The table holds calculated surface energy and mean nearest-neighbour distance of 10 films with (100) faces that contain copper. Method: PET-MAD-S 1.6. Program: UPET.

```
crystal          crystal structure    film  surface energy (J/m²)  mean nearest-neighbour distance (Å)
Al5Cu3Ru2(100)                C2/m  12.1 Å                    2.3                                 2.48
ZrCuSi2(100)                P4/nmm   7.4 Å                    2.0                                 2.45
GaCuS2(100)                 Pmn2_1   7.5 Å                    0.4                                 2.22
TiCu(100)                   P4/nmm  10.9 Å                    2.3                                 2.56
ZrCuSiP(100)                P4/nmm   5.3 Å                    2.0                                 2.43
ThCu2Ge2(100)               I4/mmm   6.2 Å                    1.6                                 2.55
Al4Cu3(100)                   C2/m   8.8 Å                    1.1                                 2.57
InCu2Au2Sn(100)               I4mm   8.0 Å                    0.9                                 2.65
TiCuGe(100)                   Cmcm   3.8 Å                    1.8                                 2.54
LaCu2Si2(100)               I4/mmm   4.2 Å                    1.5                                 2.48
```

Here the surface energy says little about the mean nearest-neighbour distance. No clear trend is seen.